Films that contain copper: density of states near the Fermi level and work function

Using SIESTA at the vdW-DF-C09 level, we obtain the density of states near the Fermi level and work function for 6 films that contain copper. The table below summarizes them. Before these calculations, we relax the crystal structures with PBE.

| crystal | crystal structure | film | DOS within 0.2 eV of the Fermi level (states/eV per atom) | work function (eV) |
|---|---|---|---|---|
| CuAg2(0001) | – | 14 Å, Cu at the surface | 0.307 | 4.321 |
| CuAsS(010) | Pnma | 7.7 Å | 0.317 | 5.174 |
| Al4CuRu(100) | I422 | 6.0 Å | 0.657 | 4.178 |
| Al2CoCu(010) | Pmc2_1 | 10.2 Å | 0.590 | 4.312 |
| Co2Cu4Ag(100) | C2/m | 15.8 Å | 0.786 | 4.568 |
| CuPt(10-10) | R-3m | 5.5 Å | 0.770 | 5.217 |

Among these crystals, Co2Cu4Ag(100) has the highest density of states near the Fermi level, 0.786 states/eV per atom, and CuAg2(0001) the lowest, 0.307 states/eV per atom. In this table the work function and the density of states near the Fermi level show no clear relation. For CuAg2(0001) the work function is 4.321 eV, for Al2CoCu(010) it is 4.312 eV, almost the same. The density of states near the Fermi level, in contrast, differs clearly: 0.307 states/eV per atom and 0.590 states/eV per atom.